For 12 crystals that contain magnesium, the maximum zone-centre phonon frequency without LO shift and elastic constant C11 were calculated with MACE-MPA-0, using MACE, and the results are collected in the table.

```
crystal             max. phonon at Γ, no LO shift (cm⁻¹)  C11 (GPa)
Ca2MgO3 (P-3m1)                                      545        210
MgZr4O8 (R-3m)                                       523        215
Y2Mg3Bi4 (P-43m)                                     222         60
Mg2Mn4SeS5 (P3m1)                                    332         70
MgIn2SiO6 (P-6m2)                                    992        184
MgZn8CdO10 (P3m1)                                    563        173
Mg4Te2SeS (R3m)                                      342         70
Mg2Zn3CdSe6 (P3m1)                                   294         77
MgScSe2I (I-4m2)                                     277         48
MgCd3Se2S2 (P3m1)                                    289         67
CsMg4As2P (P4/mmm)                                   278         58
Mg3Cu2O5 (R-3m)                                      519        177
```

As a rule, where the maximum zone-centre phonon frequency without LO shift is higher, the elastic constant C11 is higher too. MgIn2SiO6 and MgZr4O8 go against this tendency: MgIn2SiO6 has the higher maximum zone-centre phonon frequency without LO shift (992 cm⁻¹ against 523 cm⁻¹), yet its elastic constant C11 is lower, 184 GPa against 215 GPa.

For the 5 crystals that contain oxygen, the maximum zone-centre phonon frequency without LO shift averages 628 cm⁻¹. The others average 291 cm⁻¹. No crystal here exceeds MgIn2SiO6 in maximum zone-centre phonon frequency without LO shift, which reaches 992 cm⁻¹, and none falls below Y2Mg3Bi4, which comes to 222 cm⁻¹.